The table below lists the density and mean nearest-neighbour distance of 15 crystals that contain boron, calculated with r2SCAN in the unnamed plane-wave code.

| crystal | structure | density (g/cm³) | mean nearest-neighbour distance (Å) |
|---|---|---|---|
| LaRh3B2 | P6/mmm | 9.51 | 2.3826 |
| AlB5Sb6 | P3m1 | 5.69 | 2.3015 |
| AlInBAs3 | Cm | 4.96 | 2.2511 |
| HoB2 | P6/mmm | 8.72 | 2.1566 |
| CoMo3B3 | Cmcm | 8.84 | 2.0923 |
| ThTiB4 | Cmmm | 7.83 | 2.0726 |
| FeNiB2 | Pmn2_1 | 7.32 | 1.9539 |
| TiB2 | I4_1/amd | 4.55 | 1.9449 |
| GeB | Iba2 | 5.22 | 1.9220 |
| VB2 | R-3m | 4.85 | 1.8721 |
| LiCuB2C2 | P-3m1 | 4.11 | 1.8493 |
| CaPdBN | P4/nmm | 5.29 | 1.8417 |
| Ni2BC | P-1 | 6.93 | 1.7783 |
| Al3BN4 | Cmc2_1 | 3.35 | 1.7307 |
| ScB3N4 | P-43m | 3.55 | 1.6929 |

No crystal here exceeds LaRh3B2 in mean nearest-neighbour distance, and none falls below ScB3N4, whose value of 1.6929 Å compares with 2.3826 Å for LaRh3B2. On the whole, the density follows the mean nearest-neighbour distance. Where the mean nearest-neighbour distance is larger, the density is usually higher too. Among the crystals that break the pattern are TiB2 and Ni2BC, where a larger mean nearest-neighbour distance for TiB2 (1.9449 Å against 1.7783 Å) goes with a lower density (4.55 g/cm³ against 6.93 g/cm³). A near match in mean nearest-neighbour distance (1.9539 Å for FeNiB2, 1.9449 Å for TiB2) does not carry over to the density, which is 7.32 g/cm³ for FeNiB2 and 4.55 g/cm³ for TiB2.